**The minimum direct gap, ionisation energy and electron affinity of films with (001) faces**

The table below lists the minimum direct gap, ionisation energy and electron affinity of 9 films with (001) faces. All values were calculated with PBE in SIESTA 5.4.2.

```
crystal       crystal structure              film  minimum direct gap (eV)  ionisation energy (eV)  electron affinity (eV)
GeSnO4(001)              P2_1/c            10.3 Å                     0.87                     7.0                   6.158
SiO2(001)              P4_12_12             7.1 Å                     3.65                     8.2                   4.524
Si2Ge(001)                 C2/c  16.2 Å, H-capped                     0.70                     4.4                   3.702
MgTi2O5(001)               Cmcm            10.1 Å                     2.54                     5.8                   3.696
Ge(001)                 diamond   5.8 Å, H-capped                     1.81                     5.1                   3.313
SrMgO2(001)                Pnma             5.7 Å                     3.32                     4.9                   1.719
ZrHfO4(001)                P2_1             5.3 Å                     3.47                     4.5                   1.177
NaLuO2(001)            I4_1/amd            10.1 Å                     3.11                     4.2                   1.059
Ba2SnO4(001)             I4/mmm             6.6 Å                     2.48                     3.1                   0.712
```

As a general tendency, the electron affinity is larger where the ionisation energy is higher. The trend is not followed by Ge(001) and Si2Ge(001). The ionisation energy of Ge(001) is higher (5.1 eV, against 4.4 eV for Si2Ge(001)), while the electron affinity of Ge(001), at 3.313 eV, is smaller than the 3.702 eV of Si2Ge(001).